## Sheets that contain sulfur: electron affinity, ionisation energy and minimum direct gap

The calculations used PBE0@PBE in GPAW and cover 9 sheets that contain sulfur. For each, the table gives the electron affinity, ionisation energy and minimum direct gap. The crystal structures had been relaxed beforehand with a different method, PBE+D3(BJ).

```
crystal                    form  electron affinity (eV)  ionisation energy (eV)  minimum direct gap (eV)
NbS2Cl2                2 layers                     3.1                   6.269                    3.127
WMoS4              single layer                     3.4                   6.378                    3.025
Sb2S3              single layer                     3.6                   6.069                    2.556
HfSeS     turned 180°, S over S                     4.4                   6.532                    3.235
Hf2Se3S                2 layers                     4.5                   6.379                    1.987
ZrHfS4             single layer                     4.5                   7.251                    2.764
HfPtS4             single layer                     4.6                   6.784                    2.693
TaIrS4             single layer                     4.7                   6.647                    1.972
Bi4Se3S3               2 layers                     4.8                   6.367                    1.603
```

The electron affinity mostly decreases as the minimum direct gap increases, so a larger minimum direct gap usually means a smaller electron affinity. HfSeS and WMoS4 run against this tendency. HfSeS has the larger minimum direct gap of the two (3.235 eV against 3.025 eV), yet its electron affinity is larger (4.4 eV against 3.4 eV). Across the table, the minimum direct gap spans from 1.603 eV for Bi4Se3S3 up to 3.235 eV for HfSeS.